## The maximum atomic spin moment and maximum gap near the Fermi level of point defects in crystals that contain scandium

This step of the workflow collects the maximum atomic spin moment and maximum gap near the Fermi level of 6 point defects in crystals that contain scandium, each calculated with rSCAN using VASP. Before these calculations, the structures had been relaxed with a different method, r2SCAN.

```
crystal,crystal structure,defect,max. spin moment of an atom (μB),max. gap near the Fermi level (eV)
MgScGaO4,Imma,"Ga vacancy, cell of 27 atoms",0.431,3.020
ScAlN2,P3m1,"O-doped, cell of 36 atoms",0.080,3.459
ScAl2GaO6,Imm2,"P-doped, cell of 40 atoms",0.306,1.080
YScAlInN4,P2/m,"Sc vacancy, cell of 31 atoms",0.314,1.490
Sc2SO2,P6_3/mmc,"Sc vacancy, cell of 29 atoms",0.136,2.393
YScInN3,Cm,"C-doped, cell of 24 atoms",0.267,0.872
```

At 3.459 eV, the maximum gap near the Fermi level of O-doped ScAlN2 is the largest in this set, while C-doped YScInN3 has the smallest maximum gap near the Fermi level, 0.872 eV. The values in the table do not show any clear tendency linking the maximum atomic spin moment with the maximum gap near the Fermi level.